Here you find 11 crystals of space group C2/c. For each of them, the shear modulus, bulk modulus and mean nearest-neighbour distance were calculated with PET-OMat-S in UPET, and the table shows the results.

| crystal | shear modulus (GPa) | bulk modulus (GPa) | mean nearest-neighbour distance (Å) |
|---|---|---|---|
| HfNbC2 | 175.8 | 257.0 | 2.275 |
| Ta2VC3 | 175.1 | 291.2 | 2.144 |
| ScAlInN3 | 119.4 | 197.0 | 2.138 |
| HfSiGe | 83.7 | 124.4 | 2.683 |
| SrCoGe2O6 | 44.9 | 93.4 | 1.873 |
| V2S5 | 41.6 | 62.9 | 2.190 |
| BiO2 | 33.7 | 65.7 | 2.150 |
| LiAgPtH2 | 27.7 | 67.5 | 1.849 |
| Zr2PtSnS8 | 20.4 | 35.3 | 2.483 |
| In2PtBi2 | 15.9 | 53.8 | 2.861 |
| K3GaP2 | 3.5 | 14.0 | 2.743 |

The highest bulk modulus in the table belongs to Ta2VC3 and the lowest bulk modulus to K3GaP2. In most cases, the crystals whose shear modulus is higher are also those whose bulk modulus is higher. One exception is V2S5, whose shear modulus of 41.6 GPa is higher than the 27.7 GPa of LiAgPtH2, whilst its bulk modulus, 62.9 GPa, is lower than 67.5 GPa.

Whether all of these crystals can be made is not something these calculations can show. Some exist only as computed structures.